Using VASP with rev-vdW-DF2, the maximum zone-centre phonon frequency without LO shift and lattice parameter a were calculated for 8 crystals of the CsCl type. The table below shows what came out.

| crystal | max. phonon at Γ, no LO shift (cm⁻¹) | a (Å) |
|---|---|---|
| ZnAu | 134.69 | 3.16 |
| FePd | 172.98 | 3.02 |
| WMo | 183.13 | 3.16 |
| CuW | 201.47 | 3.02 |
| MgAg | 202.67 | 3.30 |
| LuMg | 223.85 | 3.69 |
| NbW | 232.63 | 3.22 |
| MgSc | 262.25 | 3.57 |

There is a tendency in the table: where the maximum zone-centre phonon frequency without LO shift is higher, the lattice parameter a is usually larger as well. It is a tendency, not a strict law, so some crystals may not follow it. We can see an exception when we compare CuW with ZnAu. CuW has the higher maximum zone-centre phonon frequency without LO shift (201.47 cm⁻¹ against 134.69 cm⁻¹), and yet its lattice parameter a of 3.02 Å is smaller than the 3.16 Å of ZnAu. We can split the table into two groups. The 3 crystals that contain magnesium have an average lattice parameter a of 3.52 Å, and the other crystals average 3.12 Å.